Using PBE in Quantum ESPRESSO, we calculated the Fermi velocity and density of states near the Fermi level of 15 crystals of two elements, and the results are listed below. For the record, PBEsol was used to relax the crystal structures before these values were calculated. The mean atomic mass is not a calculated result. It follows directly from the formula.

```
crystal   structure  mean Fermi velocity (×10⁵ m/s)  DOS within 0.2 eV of the Fermi level (states/eV per atom)  mean atomic mass (u)
Ni3Pt          R-3m                             2.7                                                        1.6                  92.8
NbRu      CsCl type                             3.4                                                        1.5                  97.0
NiPd           Pmmn                             2.4                                                        1.5                  82.6
FeNi3          R-3m                             2.8                                                        1.2                  58.0
Ru2Mo     CdI2 type                             3.9                                                        1.0                  99.4
NiMo3    Cu3Au type                             5.4                                                        0.8                  86.6
CrP       NiAs type                             3.6                                                        0.6                  41.5
AlTc2        I4/mmm                             4.3                                                        0.5                  73.7
NiCu3    Cu3Au type                             4.9                                                        0.5                  62.3
MnZn      CsCl type                             3.2                                                        0.5                  60.2
TiN       rock salt                             7.2                                                        0.4                  30.9
TaW2         I4/mmm                             8.1                                                        0.4                 182.9
BP        rock salt                            10.9                                                        0.4                  20.9
ZrN       rock salt                            10.3                                                        0.3                  52.6
TaC       rock salt                             9.8                                                        0.3                  96.5
```

There is a general tendency for the Fermi velocity to be lower in crystals whose density of states near the Fermi level is higher. Exceptions exist. Take Ru2Mo: its density of states near the Fermi level, 1.0 states/eV per atom, is higher than that of MnZn, 0.5 states/eV per atom. Yet its Fermi velocity, 3.9 ×10⁵ m/s, is higher than that of MnZn, 3.2 ×10⁵ m/s. The highest Fermi velocity in the table belongs to BP (10.9 ×10⁵ m/s). The lowest Fermi velocity belongs to NiPd (2.4 ×10⁵ m/s).